**Transverse speed of sound, Poisson's ratio and Young's modulus computed for crystals that contain oxygen**

For 14 crystals that contain oxygen, the transverse speed of sound, Poisson's ratio and Young's modulus were calculated at the SevenNet-0 level using SevenNet. The results are collected in the following table.

| crystal | structure | transverse speed of sound (km/s) | Poisson's ratio | Young's modulus (GPa) |
|---|---|---|---|---|
| Zr2TiSiO8 | I-4 | 3.1 | 0.39 | 132.7 |
| MgZnCd2O4 | R3m | 2.2 | 0.38 | 74.2 |
| BaCaPt3O8 | R3m | 2.1 | 0.37 | 96.5 |
| Zn2In2O5 | P6_3/mmc | 2.6 | 0.36 | 110.9 |
| Ba2CoCuO6 | P-3m1 | 1.9 | 0.36 | 56.7 |
| Nb3VO8 | Immm | 3.2 | 0.36 | 144.9 |
| Y2Sc2ZrHfO10 | Cm | 3.3 | 0.34 | 138.3 |
| Ca2LuRuO6 | C2/m | 3.1 | 0.33 | 151.8 |
| Li2CuAuO2 | Fmmm | 2.0 | 0.32 | 72.7 |
| MgTiO3 | R-3 | 4.5 | 0.30 | 194.4 |
| Ba2TiRuO6 | Fm-3m | 3.3 | 0.29 | 186.5 |
| Ca8BiSb3O2 | Amm2 | 2.3 | 0.29 | 57.1 |
| LuAl2BiO6 | R3 | 3.2 | 0.25 | 213.8 |
| Na3AuO | Pm-3m | 2.1 | 0.25 | 49.5 |

No clear trend connects the Poisson's ratio with the transverse speed of sound for these crystals.